# Band gap, effective hole mass and density of crystals that contain zinc: calculated values

For 10 crystals that contain zinc I computed the band gap, effective hole mass and density with r2SCAN in VASP 6.6.1. The table gives the results.

```
crystal,structure,band gap (eV),hole mass (mₑ),density (g/cm³)
ZnCdHgSe3,Cm,0.6,0.149,6.331
Zn7HgTe7Se,Pm,1.0,0.270,5.910
ZnCl2,Pna2_1,4.7,1.402,2.988
ZnSnN2,P2_1/c,0.5,0.209,6.216
HfZnN2,I4_1/amd,1.5,0.572,10.005
Zn7Te5SeS,Cm,1.5,0.253,5.453
CaZn6CdS8,P-42m,2.5,0.561,3.866
MgZn3Cd4O8,Pm,0.7,0.463,5.921
Zn2PHO5,P-1,4.0,3.056,4.154
Zn2Ge2SbAsP2,P1,0.8,0.140,4.937
```

Broadly, the density falls as the band gap rises across the table, though not in every case. HfZnN2 and MgZn3Cd4O8 go against this. HfZnN2 has the larger band gap of the two (1.5 eV against 0.7 eV), but its density of 10.005 g/cm³ is higher than the 5.921 g/cm³ of MgZn3Cd4O8.